Electron affinity, band gap, mean nearest-neighbour distance and ionisation energy for a set of films that contain zinc

Using the unnamed code with r2SCAN, the electron affinity, band gap, mean nearest-neighbour distance and ionisation energy were calculated for 13 films that contain zinc, and the table below gives the values.

```
crystal	crystal structure	film	electron affinity (eV)	band gap (eV)	mean nearest-neighbour distance (Å)	ionisation energy (eV)
ZnMoO4(001)	P2/c	7.3 Å	5.2	2.669	1.8158	7.9
ZnGeN2(11-20)	R3m	4.8 Å	5.0	0.791	1.8209	5.7
ZnGeO3(001)	Pnma	5.0 Å	4.7	2.115	1.8516	6.9
Mg2Zn2HgSe5(100)	I-4m2	8.3 Å	4.0	1.734	2.4669	5.7
Zn2CdHg2Te5(010)	Imm2	6.7 Å	3.9	1.310	2.7061	5.2
MgZn3O4(11-20)	R3m	8.1 Å	3.8	2.004	1.9147	5.8
ZnMoN2(11-20)	P6_3/mmc	5.8 Å	3.8	0.235	1.9121	4.0
Zn4CdTe4Se(100)	Imm2	6.4 Å	3.5	2.053	2.5484	5.6
ZnCdTe2(11-20)	P3m1	8.8 Å	3.4	2.249	2.6547	5.6
ZnHgTeSe(11-20)	P3m1	4.3 Å	3.4	2.413	2.4944	5.8
Mg3ZnO4(11-20)	R-3m	6.0 Å	2.9	2.018	1.9893	5.0
CaZnBiF(100)	P4/nmm	4.2 Å	2.7	0.438	2.4159	3.2
Sr2ZnAsP(100)	Cmc2_1	8.4 Å	2.3	0.905	2.6149	3.2
```

On the whole, a larger band gap goes with a higher ionisation energy in this table. Against this trend, Mg3ZnO4(11-20) has a larger band gap than ZnGeN2(11-20) (2.018 eV and 0.791 eV), but an ionisation energy that is lower, 5.0 eV as opposed to 5.7 eV. Further, the ionisation energy of ZnCdTe2(11-20) (5.6 eV) is lower than that of MgZn3O4(11-20) (5.8 eV), even though ZnCdTe2(11-20) has the larger band gap of the two, with 2.249 eV against 2.004 eV.